**Band gaps for a set of crystals of space group C2/m that contain silicon**

The table below gives band gaps for 6 crystals of space group C2/m that contain silicon, calculated with PBEsol using the unnamed plane-wave code. Unlike the other columns, the mean atomic mass does not come from the calculations but from the formula of each crystal.

```
crystal   mean atomic mass (u)  band gap (eV)
SiAs                        52            0.8
In2Si2O7                    36            2.9
Si                          28            0.2
NiSi2                       38            0.0
Sc2Si2O7                    23            4.4
SiC                         20            0.0
```

We see no clear connection between the mean atomic mass and the band gap of these crystals.